For 11 films that contain nickel we calculated the surface energy and work function with LDA, using SIESTA, and collected the results in the table below.

| crystal | crystal structure | film | surface energy (J/m²) | work function (eV) |
|---|---|---|---|---|
| NiGe(010) | Pnma | 6.9 Å | 2.018 | 4.68 |
| Ni3Sn(0001) | P6_3/mmc | 6.3 Å | 2.074 | 4.82 |
| NiPd(11-20) | R-3m | 5.3 Å | 2.549 | 4.87 |
| TiNiGe2(100) | Pmn2_1 | 7.7 Å | 1.498 | 4.43 |
| NiSb(10-10) | NiAs type | 6.9 Å | 1.336 | 4.78 |
| NbNi3(100) | Pmmn | 4.2 Å | 2.910 | 4.73 |
| Sc2Ni2Sn(100) | P4/mbm | 3.5 Å | 1.938 | 2.92 |
| Ni3Sn4(001) | C2/m | 5.0 Å | 1.261 | 4.44 |
| Ni3Sn2Sb2(001) | C2/m | 5.0 Å | 0.791 | 4.61 |
| NiPtSi2(010) | Pmc2_1 | 22.9 Å | 2.594 | 4.86 |
| VNi2(001) | Immm | 11.3 Å | 3.580 | 4.88 |

VNi2(001) has the largest work function in the table, at 4.88 eV. The smallest work function belongs to Sc2Ni2Sn(100), at 2.92 eV. Across the table, a higher surface energy tends to go with a larger work function.

Sc2Ni2Sn(100) and Ni3Sn2Sb2(001) are an example where the tendency fails: the surface energy of Sc2Ni2Sn(100) is higher (1.938 J/m² against 0.791 J/m²), and still its work function, 2.92 eV, is smaller than the 4.61 eV found for Ni3Sn2Sb2(001). Averaging the work function over the 4 crystals that contain tin gives 4.20 eV. The same average over the other crystals gives 4.75 eV.